Calculated band gap on the k-point mesh and volume per atom for crystals that contain cobalt

Here we turn to 9 crystals that contain cobalt. Their band gap on the k-point mesh and volume per atom, as calculated with PBE+U in VASP, are listed in the table that follows. Zero stands for any gap under 0.1 eV.

\begin{tabular}{lrrr}
\hline
crystal & structure & gap on the k-point mesh (eV) & volume per atom (Å³) \\
\hline
GdCo3Si2 & Imma & 0.00 & 13.8 \\
EuCo12C6 & R-3m & 0.00 & 9.7 \\
Ca7CoPb2O12 & C2 & 1.38 & 14.7 \\
SmEuZn2Co5 & R-3m & 0.00 & 15.7 \\
K2BaCo2F8 & R-3m & 3.63 & 17.9 \\
Gd3MgCo8 & R3m & 0.00 & 15.2 \\
Sr2ScCoO5 & Ima2 & 1.71 & 14.5 \\
LuCo7O12 & Immm & 0.83 & 9.1 \\
FeCoP2O8 & P2\_1/m & 1.29 & 11.8 \\
\hline
\end{tabular}

Comparing the volume per atom with the band gap on the k-point mesh, we find no clear pattern connecting the two for these crystals. Of the crystals in the table, K2BaCo2F8 has the largest volume per atom, 17.9 Å³, and LuCo7O12 the smallest, 9.1 Å³.